The table below lists 15 films that contain cobalt together with their density of states near the Fermi level and net spin moment per atom, all of which were calculated with PBE in FLEUR. The structures used here were not relaxed with the same method but had been relaxed beforehand with PBEsol.

| crystal | crystal structure | film | DOS within 0.2 eV of the Fermi level (states/eV per atom) | net moment per atom (μB) |
|---|---|---|---|---|
| CoNiRh2(100) | – | 8 Å, Ni at the surface | 1.458 | 0.98 |
| AlCo3(111) | Cu3Au type | 8.1 Å | 1.331 | 1.03 |
| Fe2Co4Pd3(001) | – | 12 Å, Fe at the surface | 1.226 | 1.57 |
| FeCo2(0001) | P-3m1 | 6.1 Å | 1.159 | 1.92 |
| Co3Cu(100) | I4/mmm | 7.0 Å | 1.111 | 1.30 |
| MnFe3Co(100) | – | 11 Å, Mn at the surface | 1.008 | 2.44 |
| Co3Cu2(001) | – | 9 Å, Cu at the surface | 0.986 | 0.96 |
| AlFe2Co(110) | – | 8 Å, Al at the surface | 0.934 | 1.55 |
| Mn2Co4Pd3(001) | – | 12 Å, Mn at the surface | 0.897 | 1.79 |
| FeCoPd(0001) | – | 12 Å, Pd at the surface | 0.849 | 1.51 |
| Al2CoRu2(001) | – | 14 Å, Co at the surface | 0.750 | 0.50 |
| Fe2CoRh(110) | P4/mmm | 8.2 Å | 0.739 | 2.14 |
| Hf2Fe3Co5(110) | – | 10 Å, Hf at the surface | 0.668 | 1.32 |
| FeCo(110) | CsCl type | 11.9 Å | 0.640 | 2.22 |
| Co3W2Si4(111) | – | 9 Å, W at the surface | 0.456 | 0.15 |

The two ends of the table in density of states near the Fermi level are CoNiRh2(100), with 1.458 states/eV per atom, and Co3W2Si4(111), with 0.456 states/eV per atom, the former having the highest density of states near the Fermi level and the latter the lowest density of states near the Fermi level. Knowing the density of states near the Fermi level of a crystal in this table tells us little about its net spin moment per atom, since the two are not related in any evident way. A close similarity in density of states near the Fermi level does not guarantee one in net spin moment per atom. Al2CoRu2(001) (0.750 states/eV per atom) and Fe2CoRh(110) (0.739 states/eV per atom) are a case in point, with a net spin moment per atom of 0.50 μB and 2.14 μB.